### Survey of crystals of two elements: density and minimum direct gap

The table lists the density and minimum direct gap of 7 crystals of two elements, all calculated with PBEsol in VASP.

```
crystal          density (g/cm³)  minimum direct gap (eV)
FeF2 (P4_2/mnm)            4.389                     0.19
Si7Sn (Pmm2)               3.035                     0.28
ZnSe (P6_222)              5.936                     0.64
SnS (wurtzite)             4.238                     0.65
SnS2 (P6_222)              2.857                     0.95
Ga2O3 (P-3m1)              5.801                     2.36
MgSe (P4_2/mnm)            3.143                     2.51
```

Of all entries, MgSe shows the largest minimum direct gap and FeF2 the smallest minimum direct gap. Knowing the density of a crystal here says little about its minimum direct gap.